This table collects calculated densities of states near the Fermi level for 12 crystals of space group P6/mmm, obtained with LDA (VWN) in FLEUR MaX-R8.1. These calculations start from structures relaxed with another method, PBEsol. Mean atomic masses are taken from the formulas, while all other values are calculated.

| crystal | DOS within 0.2 eV of the Fermi level (states/eV per atom) | mean atomic mass (u) |
|---|---|---|
| YCo5 | 1.696 | 63.9 |
| LaCo5 | 1.672 | 72.3 |
| Mo | 1.300 | 96.0 |
| YNi5 | 1.275 | 63.7 |
| GaCo3Ge2 | 0.886 | 65.3 |
| LaZn3Si2 | 0.454 | 65.2 |
| SrZn5 | 0.399 | 69.1 |
| MgCu2 | 0.336 | 50.5 |
| TaB2 | 0.319 | 67.5 |
| LuB2 | 0.291 | 65.5 |
| LiCu2 | 0.278 | 44.7 |
| HfB2 | 0.102 | 66.7 |

Of all entries, YCo5 has the highest density of states near the Fermi level, 1.696 states/eV per atom, and HfB2 the lowest, 0.102 states/eV per atom. In this table, mean atomic mass and density of states near the Fermi level show no clear relation. Averaged over the 3 crystals that contain cobalt, the density of states near the Fermi level is 1.418 states/eV per atom, compared with 0.528 states/eV per atom for the rest.